# Crystals of space group P4/mmm: mean nearest-neighbour distance, shear modulus and heat capacity at 300 K

The table lists mean nearest-neighbour distance, shear modulus and heat capacity at 300 K for 19 crystals of space group P4/mmm. All values are calculated with PBEsol in VASP 6.6.1.

```json
[
  {"crystal": "SrLa", "mean nearest-neighbour distance (Å)": 3.7515, "shear modulus (GPa)": 8.9, "isobaric heat capacity at 300 K (J/(K·mol of atoms))": 26.1},
  {"crystal": "CaPb", "mean nearest-neighbour distance (Å)": 3.3829, "shear modulus (GPa)": 19.9, "isobaric heat capacity at 300 K (J/(K·mol of atoms))": 25.7},
  {"crystal": "SnPbTe2", "mean nearest-neighbour distance (Å)": 3.1849, "shear modulus (GPa)": 29.1, "isobaric heat capacity at 300 K (J/(K·mol of atoms))": 25.8},
  {"crystal": "Mg4SiPb", "mean nearest-neighbour distance (Å)": 2.8119, "shear modulus (GPa)": 31.2, "isobaric heat capacity at 300 K (J/(K·mol of atoms))": 23.7},
  {"crystal": "Mg4SiSn", "mean nearest-neighbour distance (Å)": 2.8001, "shear modulus (GPa)": 33.8, "isobaric heat capacity at 300 K (J/(K·mol of atoms))": 23.5},
  {"crystal": "La2SbAs", "mean nearest-neighbour distance (Å)": 3.1438, "shear modulus (GPa)": 35.5, "isobaric heat capacity at 300 K (J/(K·mol of atoms))": 24.6},
  {"crystal": "CaCdF4", "mean nearest-neighbour distance (Å)": 2.3439, "shear modulus (GPa)": 35.9, "isobaric heat capacity at 300 K (J/(K·mol of atoms))": 22.9},
  {"crystal": "La2SbP", "mean nearest-neighbour distance (Å)": 3.1135, "shear modulus (GPa)": 37.2, "isobaric heat capacity at 300 K (J/(K·mol of atoms))": 24.5},
  {"crystal": "LuBi2ClO4", "mean nearest-neighbour distance (Å)": 2.3729, "shear modulus (GPa)": 42.1, "isobaric heat capacity at 300 K (J/(K·mol of atoms))": 21.7},
  {"crystal": "Mg4SiGe", "mean nearest-neighbour distance (Å)": 2.7439, "shear modulus (GPa)": 43.7, "isobaric heat capacity at 300 K (J/(K·mol of atoms))": 23.2},
  {"crystal": "LaScP2", "mean nearest-neighbour distance (Å)": 2.8184, "shear modulus (GPa)": 51.0, "isobaric heat capacity at 300 K (J/(K·mol of atoms))": 23.8},
  {"crystal": "Y2AsP", "mean nearest-neighbour distance (Å)": 2.8388, "shear modulus (GPa)": 58.6, "isobaric heat capacity at 300 K (J/(K·mol of atoms))": 23.5},
  {"crystal": "ZrHfB2", "mean nearest-neighbour distance (Å)": 2.4121, "shear modulus (GPa)": 87.0, "isobaric heat capacity at 300 K (J/(K·mol of atoms))": 20.5},
  {"crystal": "NbAlCo2", "mean nearest-neighbour distance (Å)": 2.4952, "shear modulus (GPa)": 100.2, "isobaric heat capacity at 300 K (J/(K·mol of atoms))": 23.3},
  {"crystal": "NbAlRh2", "mean nearest-neighbour distance (Å)": 2.6146, "shear modulus (GPa)": 114.9, "isobaric heat capacity at 300 K (J/(K·mol of atoms))": 23.6},
  {"crystal": "TaW2Mo", "mean nearest-neighbour distance (Å)": 2.7507, "shear modulus (GPa)": 127.3, "isobaric heat capacity at 300 K (J/(K·mol of atoms))": 24.0},
  {"crystal": "NbWSi4", "mean nearest-neighbour distance (Å)": 2.6344, "shear modulus (GPa)": 169.9, "isobaric heat capacity at 300 K (J/(K·mol of atoms))": 21.9},
  {"crystal": "HfTiC2", "mean nearest-neighbour distance (Å)": 2.2300, "shear modulus (GPa)": 186.5, "isobaric heat capacity at 300 K (J/(K·mol of atoms))": 18.4},
  {"crystal": "Ta3NbC4", "mean nearest-neighbour distance (Å)": 2.2129, "shear modulus (GPa)": 215.3, "isobaric heat capacity at 300 K (J/(K·mol of atoms))": 18.6}
]
```

On the whole, the larger the mean nearest-neighbour distance, the higher the heat capacity at 300 K. Y2AsP and TaW2Mo go against this. Y2AsP has the larger mean nearest-neighbour distance (2.8388 Å against 2.7507 Å) but a lower heat capacity at 300 K (23.5 J/(K·mol of atoms) against 24.0 J/(K·mol of atoms)).

The same holds for Mg4SiGe against NbAlRh2, where the mean nearest-neighbour distance is larger for Mg4SiGe (2.7439 Å against 2.6146 Å) while the heat capacity at 300 K is lower (23.2 J/(K·mol of atoms) against 23.6 J/(K·mol of atoms)). 3 crystals contain lead. Their mean heat capacity at 300 K is 25.1 J/(K·mol of atoms), that of the others 22.8 J/(K·mol of atoms). Heat capacity at 300 K ranges from 18.4 J/(K·mol of atoms) for HfTiC2 to 26.1 J/(K·mol of atoms) for SrLa.